MACE was used with MACE-MPA-0 to calculate the surface energy and mean nearest-neighbour distance of 9 films with (11-20) faces. The table gives the results.

\begin{tabular}{lrrrr}
\hline
crystal & crystal structure & film & surface energy (J/m²) & mean nearest-neighbour distance (Å) \\
\hline
SiC(11-20) & R-3m & 10.8 Å & 1.854 & 1.71 \\
TaSiC2(11-20) & P6\_3mc & 6.4 Å & 1.677 & 1.88 \\
Sc2O3(11-20) & R-3 & 5.4 Å & 1.175 & 2.02 \\
TaMoC2(11-20) & P-6m2 & 7.4 Å & 2.837 & 2.12 \\
Si6SnPb(11-20) & R3m & 8.2 Å & 0.638 & 2.45 \\
GaAs(11-20) & wurtzite & 12.0 Å & 0.515 & 2.47 \\
SrZn2P2(11-20) & P-3m1 & 8.1 Å & 0.726 & 2.55 \\
CaSi2(11-20) & CdI2 type & 7.8 Å & 0.782 & 2.60 \\
InAg2(11-20) & R-3m & 4.7 Å & 0.570 & 2.84 \\
\hline
\end{tabular}

For TaMoC2(11-20), the surface energy is 2.837 J/m². No other crystal here reaches that. At the other end stands GaAs(11-20), with 0.515 J/m². Where the mean nearest-neighbour distance is larger, the surface energy is mostly lower. TaMoC2(11-20) and TaSiC2(11-20) break the tendency. With 2.12 Å, the mean nearest-neighbour distance of TaMoC2(11-20) is larger than the 1.88 Å of TaSiC2(11-20). Its surface energy, 2.837 J/m², is higher than the 1.677 J/m² of TaSiC2(11-20). CaSi2(11-20) and Si6SnPb(11-20) form another exception. CaSi2(11-20) has the larger mean nearest-neighbour distance, 2.60 Å against 2.45 Å. Its surface energy is nonetheless higher, 0.782 J/m² against 0.638 J/m². Split the table in two. The 3 crystals that contain carbon average 2.123 J/m² in surface energy. The others average 0.734 J/m².